Calculations with MACE-MPA-0 in MACE 0.3.16 were carried out for 17 crystals of space group Pnma, and the resulting volume per atom, formation energy and density are tabulated below. The column of mean atomic masses was derived from the formulas, not from the calculations.

\begin{tabular}{lrrrr}
\hline
crystal & mean atomic mass (u) & volume per atom (Å³) & formation energy (eV/atom) & density (g/cm³) \\
\hline
AlAu & 112.0 & 17.5 & -0.400 & 10.6 \\
PdGe & 89.5 & 16.5 & -0.459 & 9.0 \\
Nb3C2 & 60.5 & 12.5 & -0.361 & 8.0 \\
MnCo2B & 45.9 & 9.6 & -0.243 & 7.9 \\
Co2P & 49.6 & 10.6 & -0.538 & 7.8 \\
FeP & 43.4 & 10.6 & -0.634 & 6.8 \\
LaLuSe3 & 110.2 & 27.6 & -1.956 & 6.6 \\
GdScO3 & 50.0 & 12.7 & -3.664 & 6.5 \\
YGaO3 & 41.3 & 11.4 & -2.854 & 6.0 \\
SrZnO2 & 46.2 & 14.3 & -2.217 & 5.4 \\
Ti2O3 & 28.7 & 9.1 & -2.949 & 5.2 \\
CsPbBr3 & 116.0 & 40.8 & -1.478 & 4.7 \\
SrGaBO4 & 33.2 & 12.1 & -2.599 & 4.6 \\
MgSiO3 & 20.1 & 8.4 & -2.740 & 3.9 \\
MgAl2O4 & 20.3 & 9.3 & -2.985 & 3.6 \\
BeAl2O4 & 18.1 & 8.4 & -3.112 & 3.6 \\
Na3PO4 & 20.5 & 14.2 & -2.319 & 2.4 \\
\hline
\end{tabular}

Crystals with a higher mean atomic mass are generally found to have a larger volume per atom as well, although the trend is not followed in every case. An exception to this is found in Co2P and Na3PO4. The mean atomic mass of Co2P is higher (49.6 u against 20.5 u), yet its volume per atom is smaller, at 10.6 Å³ compared with 14.2 Å³. Likewise, the tendency is not followed by Nb3C2 and SrZnO2. For Nb3C2, a mean atomic mass of 60.5 u is found, against 46.2 u for SrZnO2, while the volume per atom of Nb3C2 (12.5 Å³) is smaller than that of SrZnO2 (14.3 Å³).